Using Quantum ESPRESSO, we computed the surface energy, electron affinity and band gap of 19 films with (110) faces that contain sulfur at the PBEsol level. The results are listed in the table.

```
crystal       crystal structure    film  surface energy (J/m²)  electron affinity (eV)  band gap (eV)
LaSO(110)                  Cmce  10.7 Å                   0.98                   1.792           1.74
BaS(110)              rock salt  11.4 Å                   0.73                   2.169           1.58
Na2PS3(110)                C2/m  16.7 Å                   0.18                   2.219           2.75
PbS(110)              rock salt   8.3 Å                   0.37                   3.390           1.24
Pb3SeS2(110)             I4/mmm  11.9 Å                   0.23                   3.404           1.00
Pb5TeS4(110)               I4/m  13.4 Å                   0.35                   3.544           0.78
AgGaS2(110)               I-42d   4.0 Å                   0.37                   3.799           2.50
MgS(110)              rock salt   5.5 Å                   1.15                   3.957           0.76
GeSnSeS(110)             Pmc2_1  11.7 Å                   0.28                   4.080           0.81
SnS(110)                   Pnma   9.4 Å                   0.45                   4.372           0.67
CdS(110)            zinc blende  10.4 Å                   0.43                   4.427           1.51
InAgS2(110)               I-42d   8.2 Å                   0.42                   4.629           1.21
HgS(110)            zinc blende   6.2 Å                   0.27                   4.704           0.81
Zn3SO2(110)              Cmc2_1  15.3 Å                   0.66                   4.785           1.60
Hg2SeS(110)              Pmc2_1  11.0 Å                   0.18                   4.985           0.40
HfSnS4(110)                Imma  10.2 Å                   0.43                   5.102           1.13
PtSnS4(110)                Imma  10.2 Å                   0.61                   5.250           0.59
TiS2(110)                 I-42d   7.6 Å                  −0.17                   5.496           1.11
TiSnS4(110)                Imma  12.5 Å                   0.33                   5.581           0.44
```

No systematic correlation between the electron affinity and the surface energy is apparent in these data. With a surface energy of 1.15 J/m², MgS(110) stands at the upper end of the range, while TiS2(110), at −0.17 J/m², marks the lower end.